**Results: volume per atom, band gap and effective electron mass for crystals of space group P4_12_12**

The table below lists the volume per atom, band gap and effective electron mass of 6 crystals of space group P4_12_12, which I calculated with PBE in VASP. Band gaps from PBE are usually smaller than measured ones.

```
crystal	volume per atom (Å³)	band gap (eV)	electron mass (mₑ)
LiGaO2	11.6	3.193	0.411
LiAlO2	10.7	4.603	0.476
SiO2	15.4	5.504	0.544
BaPt2Te3	33.6	0.754	0.892
BaPt2Se3	27.9	0.741	0.969
CO2	7.8	6.529	1.015
```

Of all entries, BaPt2Te3 comes out with the largest volume per atom (33.6 Å³). The smallest volume per atom is that of CO2, at 7.8 Å³. On the whole, the band gap is smaller where the volume per atom is larger. One pair that does not fit is SiO2 (volume per atom 15.4 Å³, band gap 5.504 eV) and LiGaO2 (volume per atom 11.6 Å³, band gap 3.193 eV). The volume per atom of SiO2 is larger, and still its band gap is larger.